Calculated values, PBEsol in VASP 6.6.1: formation energy and maximum atomic spin moment for 17 crystals of space group P2/m, one row per crystal.

| crystal | formation energy (eV/atom) | max. spin moment of an atom (μB) |
|---|---|---|
| TiV3O8 | −2.6225 | 1.132 |
| ZrTi2CrN4 | −1.5393 | 1.780 |
| LiVI2F | −1.3011 | 2.517 |
| ZrTiCr2N4 | −1.2362 | 2.228 |
| Ti2NbCo4Ag | −0.2032 | 0.602 |
| MnFe3NiPt3 | −0.1544 | 3.322 |
| Ni2Pt | −0.0492 | 0.745 |
| CoPt | −0.0427 | 1.830 |
| Mn3Co2Ni7 | −0.0418 | 2.828 |
| Fe3Cu4Pd3Pt2 | −0.0381 | 3.071 |
| FeNi2 | −0.0358 | 2.595 |
| NiPt7 | −0.0199 | 0.761 |
| Co5Ni | 0.0134 | 1.651 |
| AlCo3Cu | 0.0352 | 1.588 |
| Fe3Ag4Pd3Pt2 | 0.0814 | 3.184 |
| Co3Ni2Cu3 | 0.1141 | 1.654 |
| CoAg | 0.4372 | 1.727 |

- The maximum atomic spin moment of MnFe3NiPt3, 3.322 μB, is the largest maximum atomic spin moment here, while that of Ti2NbCo4Ag, 0.602 μB, is the smallest maximum atomic spin moment.
- The maximum atomic spin moment does not follow the formation energy in any obvious way here.
- Averaged over the 4 crystals that contain iron, the maximum atomic spin moment is 3.043 μB. For the rest it is 1.619 μB.